### Calculated mean nearest-neighbour distance and effective hole mass of crystals of four elements

For 12 crystals of four elements, we calculated mean nearest-neighbour distance and effective hole mass with rev-vdW-DF2 in VASP 6.6.1. The results are in the table.

```
crystal,structure,mean nearest-neighbour distance (Å),hole mass (mₑ)
GaB4As2N3,Cm,1.602,0.471
AlGa2BN4,P-42m,1.749,0.600
MgHf2GeO6,R3,2.069,5.186
Ga3InSe3S,P3m1,2.494,0.183
Zn5Sn3TeSe7,Pm,2.508,0.769
Ga4In4Se7S,Pm,2.527,0.132
Ge8Te2Se3S3,Pm,2.539,0.308
Mo4Te5SeS2,Pm,2.558,1.406
Zr2HfSe3S3,P3m1,2.601,0.287
WMoTe3Se,P2_1/m,2.640,1.723
In4Sb4SeS3,Cm,2.661,0.599
Bi4Se3SCl4,Pm,2.818,2.437
```

The mean nearest-neighbour distance and the effective hole mass show no clear relation in this table.